## Calculated band gaps of crystals that contain nitrogen

The following table gives 10 crystals that contain nitrogen together with their band gaps, as obtained from WC calculations run in FLEUR MaX-R8.1. Keep in mind that a different method, PBEsol, was used to relax the crystal structures before these calculations were done. Unlike the other columns, the mean atomic mass needs no calculation of this kind, since it is fixed by the formula.

| crystal | structure | mean atomic mass (u) | band gap (eV) |
|---|---|---|---|
| Zr2HfTa2N5 | R-3m | 79.3 | 0.0 |
| YAlGaN3 | P3m1 | 37.9 | 1.7 |
| NbN | I4_1md | 53.5 | 0.3 |
| VWN2 | P-6m2 | 65.7 | 0.0 |
| ZrHfTiN3 | Imm2 | 59.9 | 0.0 |
| AlBN2 | Pmc2_1 | 16.5 | 4.0 |
| HfTi2CrN4 | Cmmm | 47.8 | 0.0 |
| Li3N | P6/mmm | 8.7 | 1.1 |
| Y2Sc2InN5 | R3m | 45.3 | 0.5 |
| W4N3 | I4/mmm | 111.1 | 0.0 |

As a rule, though not without exceptions, the crystals whose mean atomic mass is higher have a smaller band gap. One exception is worth pointing out: YAlGaN3 has a higher mean atomic mass than Li3N (37.9 u against 8.7 u), but its band gap is larger, 1.7 eV compared with 1.1 eV.

Measured band gaps are usually larger than those calculated with WC.